### Young's modulus and volume per atom for crystals of space group Cmmm that contain cobalt

The table lists 9 crystals of space group Cmmm that contain cobalt with their Young's modulus and volume per atom. All values were calculated with EAM in LAMMPS 22 Jul 2025.

```
crystal	Young's modulus (GPa)	volume per atom (Å³)
FeCo2Ni	152.55	11.16
Fe5Co3Ni2	120.20	11.37
CoNiCu2	176.95	11.38
Fe6Co5Ni	170.55	11.40
Fe4Co5Pt	182.70	11.55
Fe14CoNi	197.41	11.67
TiFe3Co2	164.07	12.19
FeCoPd2	158.75	13.23
Al7Co	95.61	15.85
```

The highest Young's modulus in the table belongs to Fe14CoNi, at 197.41 GPa. The lowest belongs to Al7Co, at 95.61 GPa. No clear link between the volume per atom and the Young's modulus appears in these data. Fe5Co3Ni2 and Fe4Co5Pt have nearly the same volume per atom, at 11.37 Å³ and 11.55 Å³. Their values of the Young's modulus differ clearly, at 120.20 GPa and 182.70 GPa.